## Density of states near the Fermi level, volume per atom and density of crystals of space group Amm2

Below are 8 crystals of space group Amm2. For each, the table gives density of states near the Fermi level, volume per atom and density as calculated with LDA in SIESTA.

```
crystal    DOS within 0.2 eV of the Fermi level (states/eV per atom)  volume per atom (Å³)  density (g/cm³)
PdB3P3                                                          0.15                15.737            3.494
Co3Ni3W2                                                        0.76                11.045           13.542
Co2Ru                                                           1.35                11.012           11.005
BaSrRu2O6                                                       0.63                12.180            7.131
Ti6BC3                                                          0.75                10.395            5.336
In4AsN3                                                         0.12                18.003            6.644
TiVSi4                                                          0.50                13.056            4.476
LiTaS3                                                          0.02                21.600            4.368
```

Volume per atom ranges from 10.395 Å³ for Ti6BC3 to 21.600 Å³ for LiTaS3. There is a tendency here. Crystals with a higher density of states near the Fermi level usually have a smaller volume per atom. An example that breaks the trend is Co3Ni3W2, whose density of states near the Fermi level of 0.76 states/eV per atom is higher than the 0.75 states/eV per atom of Ti6BC3, but whose volume per atom of 11.045 Å³ is larger than the 10.395 Å³ of Ti6BC3.